The maximum atomic spin moment and band gap of 6 crystals that contain hydrogen were calculated with VASP at the PBE0 level and are collected in the table. The geometries used here come from an earlier relaxation with PBEsol.

| crystal | structure | max. spin moment of an atom (μB) | band gap (eV) |
|---|---|---|---|
| CrH12IN4Cl2 | C2/m | 3.0 | 4.8 |
| CrAs4H12ICl2 | C2/m | 3.0 | 3.4 |
| NaMnH3 | cubic perovskite | 4.2 | 3.3 |
| KMnH3 | cubic perovskite | 4.3 | 4.3 |
| RbMnH3 | cubic perovskite | 4.4 | 4.0 |
| CsMnH3 | cubic perovskite | 4.5 | 3.6 |

At the top end, CrH12IN4Cl2 reaches a band gap of 4.8 eV, and at the bottom end NaMnH3 has 3.3 eV. We see no obvious link between band gap and maximum atomic spin moment in this set.